### Substitution energy and maximum atomic spin moment calculated for germanium-doped crystals

We report here the substitution energy and maximum atomic spin moment of 9 germanium-doped crystals, as calculated at the PBEsol level in VASP.

```
crystal     crystal structure                                                                defect  substitution energy (eV)  max. spin moment of an atom (μB)
AlN                  wurtzite  Ge-doped, +2.4% biaxial strain in the (0001) plane, cell of 48 atoms                     7.689                             0.277
Al3InO6                    R3                                            Ge-doped, cell of 40 atoms                     5.736                             0.294
Sc2Al3InN6               P31m                                            Ge-doped, cell of 36 atoms                     4.716                             0.269
VO2                  P4_2/mnm                                            Ge-doped, cell of 24 atoms                     2.348                             1.179
GaNO4                     I-4                                            Ge-doped, cell of 24 atoms                     1.367                             0.383
Fe5SiB2                I4/mcm                                            Ge-doped, cell of 32 atoms                     0.983                             1.878
SrMn2As2                P-3m1                                            Ge-doped, cell of 30 atoms                     0.978                             2.583
FeAg2SnS4                Fmm2                                            Ge-doped, cell of 32 atoms                     0.164                             3.044
Fe                        bcc                                            Ge-doped, cell of 32 atoms                    -0.647                             2.164
```

Crystals with a larger maximum atomic spin moment generally have a lower substitution energy. This tendency is not without exceptions. Ge-doped AlN has a larger maximum atomic spin moment than Ge-doped Sc2Al3InN6 (0.277 μB against 0.269 μB), yet its substitution energy is higher (7.689 eV against 4.716 eV). Of the crystals considered, Ge-doped AlN has the highest substitution energy, at 7.689 eV, whereas Ge-doped Fe, at -0.647 eV, has the lowest.

Only neutral defects are considered, and atoms are taken from or returned to the pure elements.